### Density, minimum direct gap and volume per atom for a set of crystals of three elements

We report the density, minimum direct gap and volume per atom of 21 crystals of three elements. The values were obtained from r2SCAN calculations in VASP.

| crystal | structure | density (g/cm³) | minimum direct gap (eV) | volume per atom (Å³) |
|---|---|---|---|---|
| Al3GaOs2 | C2 | 10.6 | 1.1 | 13.9 |
| LuYO3 | Pnma | 7.6 | 5.0 | 13.5 |
| Y2Hf2O7 | Fd-3m | 7.6 | 3.9 | 12.9 |
| HfSiO4 | I4_1md | 7.4 | 4.0 | 10.1 |
| ScTaO4 | C2/c | 7.2 | 4.4 | 11.1 |
| Ag3SBr | Fmm2 | 6.5 | 1.5 | 22.4 |
| Ge3Bi2O9 | P6_3/m | 6.2 | 3.6 | 15.0 |
| NbCuO3 | R3c | 6.1 | 0.8 | 11.1 |
| Ba3SeO2 | P-3m1 | 5.7 | 2.1 | 25.6 |
| MgZn2Se3 | P-3m1 | 5.6 | 0.9 | 19.4 |
| Zn5Te2Se3 | Imm2 | 5.5 | 1.3 | 24.9 |
| Sc3InN4 | I4/mmm | 5.4 | 1.1 | 11.8 |
| MgCd3Te4 | Amm2 | 5.2 | 1.5 | 34.9 |
| GaB2N3 | Imm2 | 4.9 | 3.7 | 7.5 |
| Ga2CS | P3m1 | 4.7 | 1.7 | 16.1 |
| Sr3Nb2O8 | R-3m | 4.7 | 5.0 | 15.7 |
| LiSbS3 | R3c | 3.7 | 0.8 | 20.1 |
| Sc2BN3 | P6_3mc | 3.3 | 2.7 | 11.9 |
| Na3YF6 | Fm-3m | 2.8 | 6.1 | 15.9 |
| LiMgF3 | cubic perovskite | 2.6 | 7.5 | 11.4 |
| Na3YCl6 | P2_1/c | 2.5 | 5.8 | 24.8 |

Of all crystals listed, MgCd3Te4 has the largest volume per atom (34.9 Å³), while GaB2N3 has the smallest volume per atom (7.5 Å³). The data give no clear sign that the volume per atom depends on the minimum direct gap. For the 3 crystals that contain selenium, the mean volume per atom is 23.3 Å³. The remaining crystals average 15.6 Å³.